### A table of minimum optical phonon frequency, density of states near the Fermi level and maximum zone-centre phonon frequency without LO shift for crystals of space group P4/mmm

Here we present minimum optical phonon frequency, density of states near the Fermi level and maximum zone-centre phonon frequency without LO shift for 7 crystals of space group P4/mmm, all calculated with LDA in SIESTA 5.4.2.

```
crystal  min. optical phonon at Γ (cm⁻¹)  DOS within 0.2 eV of the Fermi level (states/eV per atom)  max. phonon at Γ, no LO shift (cm⁻¹)
TaNbSi2                               46                                                        0.6                                 392.4
ScHfCu2                              118                                                        1.1                                 235.0
CoNiSi4                              190                                                        0.2                                 446.4
NiAu2Sn                               35                                                        0.6                                 184.7
Al4CoPt                              105                                                        0.5                                 425.6
TaCo2Ru                              143                                                        1.0                                 246.3
Ga2Ir                                103                                                        0.4                                 251.2
```

The density of states near the Fermi level ranges from 0.2 states/eV per atom for CoNiSi4 to 1.1 states/eV per atom for ScHfCu2. The density of states near the Fermi level and the maximum zone-centre phonon frequency without LO shift broadly move in opposite directions: where the density of states near the Fermi level is higher, the maximum zone-centre phonon frequency without LO shift is mostly lower. Compare TaCo2Ru and NiAu2Sn: the density of states near the Fermi level is higher for TaCo2Ru (1.0 states/eV per atom against 0.6 states/eV per atom), while the maximum zone-centre phonon frequency without LO shift of TaCo2Ru is higher (246.3 cm⁻¹ against 184.7 cm⁻¹).